Calculated band gap and surface energy for films that contain rubidium

What you see in the table are the band gap and surface energy of 8 films that contain rubidium, calculated with PBE using GPAW.

```
crystal,crystal structure,film,band gap (eV),surface energy (J/m²)
CsRbLu2Se4(010),C2/m,10.4 Å,1.8,0.45
Rb2KCrF6(110),Fm-3m,12.7 Å,2.0,0.33
CsRbF2(11-20),R-3m,6.3 Å,3.9,0.29
CsRbI2(11-20),R-3m,5.4 Å,3.7,0.12
Rb3PtO2(100),P4_2/mnm,9.7 Å,0.0,0.37
RbH(001),rock salt,9.0 Å,2.9,0.15
Rb2PtS2(100),Immm,3.7 Å,0.0,0.49
RbAsF6(11-20),R-3,11.7 Å,5.0,0.07
```

The surface energy spans from 0.07 J/m² for RbAsF6(11-20) up to 0.49 J/m² for Rb2PtS2(100). As a rough pattern, crystals with a higher surface energy tend to have a smaller band gap, though not every pair follows it. One pair that breaks the pattern is CsRbLu2Se4(010) and Rb3PtO2(100). The surface energy of CsRbLu2Se4(010) is 0.45 J/m² and that of Rb3PtO2(100) is 0.37 J/m², yet the band gap of CsRbLu2Se4(010), 1.8 eV, is larger than the 0.0 eV of Rb3PtO2(100).